Minimum direct gaps across crystals that contain tin

Below you'll find minimum direct gaps for 17 crystals that contain tin. These are calculated values. I used PySCF with PW91. The structures were relaxed first, with PBEsol. These calculations used them as they were. The mean atomic mass column comes straight from the formula, not from the calculations.

```
crystal          structure  minimum direct gap (eV)  mean atomic mass (u)
BaSrTiSnO6            Pmm2                     3.12                    49
Sr2HfSnO6           P4/mmm                     3.09                    57
HfSnPb2O6             Pmm2                     2.30                    81
TiSnPb2O6           P4/mmm                     2.26                    68
ZrSnPb2O6             Pmm2                     2.25                    72
SrTi2SnO6             P4mm                     2.15                    40
TiSnPb2O6             Pmm2                     2.01                    68
SnSiO4                Cmmm                     2.00                    35
SnPbO3                P4mm                     1.94                    75
Cs2CdSnBr5Cl          Amm2                     1.67                    93
ZnCdSn2O6               R3                     1.34                    51
TiNiSn        half-Heusler                     1.18                    75
SnSe2                I-42d                     1.11                    92
HfNiSn        half-Heusler                     1.09                   119
SnO2              P4_2/nmc                     0.99                    50
ZrNiSn        half-Heusler                     0.87                    90
BaAl2SnO6              R32                     0.42                    41
```

BaSrTiSnO6 has the largest minimum direct gap, at 3.12 eV. BaAl2SnO6 has the smallest, at 0.42 eV. In this set, mean atomic mass and minimum direct gap look unrelated. One caveat: some of these crystals exist only on paper. Whether all of them can be made is not shown by these calculations.